**A table of defect formation energy, outward shift of the neighbours and maximum shift of a host atom for point defects in crystals that contain hafnium**

What follows is a table of 10 point defects in crystals that contain hafnium together with their defect formation energy, outward shift of the neighbours and maximum shift of a host atom. The values are not measured but calculated, using r2SCAN+D3(BJ) as implemented in VASP 6.6.1.

```
crystal     crystal structure                                             defect  defect formation energy (eV)  mean outward shift of neighbours (Å)  max. shift of a host atom (Å)
ZrHfTeSe3                P3m1                Hf-on-Zr antisite, cell of 24 atoms                         0.069                                -0.024                            0.0
ZrHf3S8                  C2/m  Zr-on-Hf antisite (site 1 of 2), cell of 24 atoms                         0.092                                 0.022                            0.0
Hf3TiS8                  P2/m          S vacancy (site 2 of 3), cell of 23 atoms                         3.188                                 0.357                            0.4
Hf4TeSe7                   Pm         Se vacancy (site 6 of 7), cell of 23 atoms                         4.190                                 0.059                            0.1
HfSiTe                 P4/nmm                       Te vacancy, cell of 23 atoms                         3.440                                 0.036                            0.0
HfS2                CdI2 type                       Hf vacancy, cell of 26 atoms                         8.508                                 0.181                            1.0
HfTiTe2Se2               P3m1                Hf-on-Ti antisite, cell of 24 atoms                        -0.581                                 0.066                            0.1
HfTeS2                 P2_1/m                       Hf vacancy, cell of 31 atoms                         6.765                                 0.080                            0.5
HfTiS4                  P-3m1         S vacancy (next to 3 Hf), cell of 23 atoms                         4.282                                 0.045                            0.0
ZrHfSe2S2               P-3m1                 S-on-Se antisite, cell of 24 atoms                        -0.502                                -0.024                            0.0
```

Averaged over the 3 crystals that contain zirconium, the outward shift of the neighbours comes to -0.009 Å, compared with 0.118 Å for the remainder. A tendency can be seen between the two properties, in that a larger maximum shift of a host atom usually comes with a larger outward shift of the neighbours. The tendency does not hold everywhere. Compared with the S vacancy in Hf3TiS8, the Hf vacancy in HfS2 has the larger maximum shift of a host atom (1.0 Å against 0.4 Å) but an outward shift of the neighbours that is smaller, 0.181 Å against 0.357 Å. The defect energies assume neutral defects and atoms exchanged with the pure elements.